Here we list 10 crystals that contain oxygen together with their effective electron mass, mean nearest-neighbour distance and band gap. The values are results of r2SCAN calculations that we run in the unnamed code.

| crystal | structure | electron mass (mₑ) | mean nearest-neighbour distance (Å) | band gap (eV) |
|---|---|---|---|---|
| SiGeSnCO8 | Imm2 | 0.395 | 1.569 | 2.8 |
| LuSbO4 | I4_1/a | 0.370 | 1.962 | 3.0 |
| SrTe2O6 | Cmcm | 1.158 | 1.999 | 2.6 |
| BaSc2SnO6 | R32 | 0.454 | 2.048 | 1.8 |
| SrZnO2 | Cmcm | 0.334 | 2.119 | 2.7 |
| Na12CuAgAu2O8 | Amm2 | 1.274 | 2.119 | 1.8 |
| BaSrZr2O6 | Imm2 | 0.672 | 2.203 | 4.0 |
| BaSrHf2O6 | Pmm2 | 0.488 | 2.236 | 4.3 |
| BaHf2SnO6 | P4/mmm | 0.654 | 2.246 | 3.2 |
| YCuSO | P4/nmm | 0.361 | 2.307 | 1.9 |

The table places Na12CuAgAu2O8 at one end of the effective electron mass range, with 1.274 mₑ, and SrZnO2 at the other, with 0.334 mₑ. In this table, mean nearest-neighbour distance and effective electron mass show no clear relation.